The values in the following table are maximum gap near the Fermi level and substitution energy for 12 rubidium-doped crystals, all computed with PBE in VASP.

| crystal | crystal structure | defect | max. gap near the Fermi level (eV) | substitution energy (eV) |
|---|---|---|---|---|
| CsLiSO4 | P6_3 | Rb-doped, cell of 28 atoms | 5.376 | 0.02 |
| CsCdF3 | cubic perovskite | Rb-doped, cell of 40 atoms | 3.234 | 0.05 |
| CsHF2 | I4/mcm | Rb-doped, cell of 32 atoms | 6.525 | 0.06 |
| K2PH4N | Pm | Rb-doped, cell of 32 atoms | 2.009 | 0.03 |
| KNaTiF6 | F-43m | Rb-doped, cell of 36 atoms | 4.761 | 0.00 |
| BaTiO3 | R3m | Rb-doped, −1% biaxial strain in the (0001) plane, cell of 35 atoms | 2.520 | 4.53 |
| K6BrCl5 | P2/m | Rb-doped, cell of 24 atoms | 4.662 | 0.04 |
| KCaCO3F | P-6m2 | Rb-doped, cell of 28 atoms | 4.354 | 0.15 |
| Ba2ZrTiO6 | Fm-3m | Rb-doped, cell of 40 atoms | 2.341 | 4.28 |
| CsKGaAgF6 | F-43m | Rb-doped, cell of 40 atoms | 2.336 | -0.06 |
| CsMgCl3 | P6_3/mmc | Rb-doped, cell of 30 atoms | 5.075 | 0.21 |
| Cs2SnCl6 | Fm-3m | Rb-doped, cell of 36 atoms | 2.651 | 0.20 |

Across these crystals, the maximum gap near the Fermi level does not follow the substitution energy in any obvious way.

The energies listed are for neutral defects, where atoms are exchanged with the pure elements.